We calculated density and density of states near the Fermi level for 11 crystals of space group Cmmm that contain oxygen. The runs used LDA in VASP. Results are in the table.

| crystal | density (g/cm³) | DOS within 0.2 eV of the Fermi level (states/eV per atom) |
|---|---|---|
| VMnO4 | 5.189 | 0.522 |
| VFeO4 | 5.320 | 0.745 |
| BaCu3O4 | 5.737 | 0.377 |
| MnGeO4 | 5.848 | 0.103 |
| VRuO4 | 6.178 | 0.564 |
| GaMoO4 | 6.239 | 0.236 |
| NbRuO4 | 6.604 | 0.671 |
| TaNbO4 | 8.037 | 0.485 |
| WSiO4 | 8.281 | 0.224 |
| NbWO4 | 8.462 | 0.462 |
| TaRuO4 | 8.816 | 0.635 |

No clear link between the density and the density of states near the Fermi level appears in these results. The density increases step by step down the group: VRuO4 6.178 g/cm³, NbRuO4 6.604 g/cm³, TaRuO4 8.816 g/cm³.